Calculations with LDA in FLEUR give the Fermi velocity and degree of spin polarisation near the Fermi level of the 7 crystals of two elements collected in the table. Before these calculations, the structures were relaxed with r2SCAN.

```
crystal	structure	mean Fermi velocity (×10⁵ m/s)	degree of spin polarisation (%)
Fe3As	Cu3Au type	2.3	21.59
Fe3Pt	Cu3Au type	2.9	35.38
FeCo3	Cu3Au type	2.6	41.02
FePd3	Cu3Au type	2.6	54.61
MnTe	zinc blende	1.7	62.70
FeCo	CsCl type	3.2	64.96
GaFe	CsCl type	2.5	72.22
```

Of all the crystals listed, GaFe has the highest degree of spin polarisation near the Fermi level (72.22 %) and Fe3As the lowest (21.59 %). Knowing the degree of spin polarisation near the Fermi level of a crystal in this table tells us little about its Fermi velocity. Dividing the table into the 4 crystals that belong to the Cu3Au type and those that do not gives mean degree of spin polarisation near the Fermi level values of 38.15 % and 66.63 % respectively.